**Crystals of space group I4/mmm: Fermi velocity and density of states near the Fermi level**

What follows is a table of Fermi velocity and density of states near the Fermi level for 12 crystals of space group I4/mmm, computed with LDA in FLEUR. Structures came from an earlier relaxation with PBE. The column for mean atomic mass doesn't depend on the calculations at all, only on the formula.

<table>
<tr><th>crystal</th><th>mean Fermi velocity (×10⁵ m/s)</th><th>DOS within 0.2 eV of the Fermi level (states/eV per atom)</th><th>mean atomic mass (u)</th></tr>
<tr><td>NbW2</td><td>8.030</td><td>0.40</td><td>153.5</td></tr>
<tr><td>MgHg2</td><td>10.090</td><td>0.29</td><td>141.8</td></tr>
<tr><td>In</td><td>14.120</td><td>0.46</td><td>114.8</td></tr>
<tr><td>WAs2</td><td>4.735</td><td>0.81</td><td>111.2</td></tr>
<tr><td>WGe2</td><td>4.619</td><td>0.32</td><td>109.7</td></tr>
<tr><td>NbMo2</td><td>7.642</td><td>0.49</td><td>94.9</td></tr>
<tr><td>AgAs2</td><td>10.125</td><td>0.32</td><td>85.9</td></tr>
<tr><td>MoGe2</td><td>3.926</td><td>0.28</td><td>80.4</td></tr>
<tr><td>ScCu3</td><td>4.910</td><td>0.49</td><td>58.9</td></tr>
<tr><td>Ti2Zn</td><td>2.667</td><td>1.03</td><td>53.7</td></tr>
<tr><td>ZrAl3</td><td>5.835</td><td>0.35</td><td>43.0</td></tr>
<tr><td>ZrH2</td><td>4.325</td><td>0.22</td><td>31.1</td></tr>
</table>

For these crystals, knowing the mean atomic mass tells you little about the density of states near the Fermi level. For ZrH2 the density of states near the Fermi level is 0.22 states/eV per atom, the lowest in the set, whereas Ti2Zn reaches 1.03 states/eV per atom, the highest.